On the volume per atom, Debye temperature and shear modulus of crystals that contain platinum

The following table holds calculated volume per atom, Debye temperature and shear modulus for 17 crystals that contain platinum. The calculations used SevenNet-l3i5 and were run in SevenNet.

| crystal | structure | volume per atom (Å³) | elastic Debye temperature (K) | shear modulus (GPa) |
|---|---|---|---|---|
| TiPt3 | Cu3Au type | 15.422 | 277.4 | 72.3 |
| AlCuPt2 | I-4m2 | 14.412 | 202.3 | 29.3 |
| NiPt4W2Si5 | Pm | 14.909 | 249.3 | 41.5 |
| Al3CoNiPt | P4mm | 12.857 | 305.4 | 38.2 |
| Ga2Pt3Sn2 | Cm | 19.593 | 167.7 | 20.9 |
| Cu2Pt2Te3S | I4/mmm | 19.922 | 216.0 | 29.5 |
| CoNiPt2 | I-4m2 | 13.477 | 307.5 | 74.6 |
| CoNiPt4 | P4/mmm | 13.798 | 301.5 | 84.6 |
| Ag3Pt | Cu3Au type | 17.268 | 231.3 | 39.7 |
| Pd3PtGe4 | Pm | 16.786 | 203.8 | 23.9 |
| Al7Co5Pt2 | P2/m | 12.462 | 371.5 | 54.7 |
| CoPdPt2Si4 | Pm | 14.388 | 271.6 | 37.1 |
| AlPt2 | P6_3/mmc | 15.063 | 182.4 | 27.1 |
| CoNi2Pt3 | C2/m | 13.579 | 303.5 | 72.6 |
| FeNiPdPt | Pmmm | 13.733 | 305.4 | 60.1 |
| Fe9CoPt2 | C2/m | 12.701 | 271.0 | 36.5 |
| Zr2CuPt | P4/mmm | 18.179 | 210.5 | 27.1 |

The largest volume per atom in the table belongs to Cu2Pt2Te3S, the smallest volume per atom to Al7Co5Pt2. In most cases, where the Debye temperature is higher, the volume per atom is smaller. Cu2Pt2Te3S and AlPt2 depart from this pattern. The Debye temperature is higher for Cu2Pt2Te3S (216.0 K) than for AlPt2 (182.4 K), yet the volume per atom of Cu2Pt2Te3S, at 19.922 Å³, is larger than the 15.063 Å³ found for AlPt2. Ag3Pt and AlCuPt2 form a second exception: Ag3Pt has the higher Debye temperature (231.3 K against 202.3 K), yet its volume per atom is larger (17.268 Å³ against 14.412 Å³). The mean volume per atom is 13.323 Å³ for the 7 crystals that contain cobalt and 16.529 Å³ for the others.